Computed shear modulus, volume per atom and formation energy for a set of crystals that contain germanium

What follows is a table of shear modulus, volume per atom and formation energy for 9 crystals that contain germanium, computed with VASP at the r2SCAN+rVV10 level. The mean atomic mass listed here follows from the formula and is therefore independent of the calculations.

```
crystal            shear modulus (GPa)  mean atomic mass (u)  volume per atom (Å³)  formation energy (eV/atom)
InGeTe3 (P-31m)                     15                114.05                32.002                      −0.263
Ge3Te2Se (P3m1)                     27                 92.01                25.648                      −0.081
GeS (Pnma)                          23                 52.34                21.182                      −0.323
GeSiC2 (P-6m2)                      54                 31.18                15.155                       0.522
GeSnTeSe (Pm)                       17                 99.48                27.941                      −0.215
GeTe (Pnma)                         27                100.11                26.880                      −0.024
Ge3SnO6 (R3)                        26                 43.26                14.150                      −1.598
GeC (zinc blende)                  159                 42.32                12.040                       0.300
GeSe (rock salt)                    49                 75.80                21.933                      −0.173
```

The shear modulus is highest for GeC, with 159 GPa, and lowest for InGeTe3, with 15 GPa. Looking at the formation energy and the shear modulus side by side, the two tend to increase together: a higher formation energy mostly comes with a higher shear modulus.

One departure from this trend is InGeTe3: its formation energy of −0.263 eV/atom is higher than that of Ge3SnO6 (−1.598 eV/atom), yet its shear modulus, 15 GPa, is lower than the 26 GPa of Ge3SnO6. For the 4 crystals that contain tellurium, the mean shear modulus comes to 22 GPa, against 62 GPa for the other entries.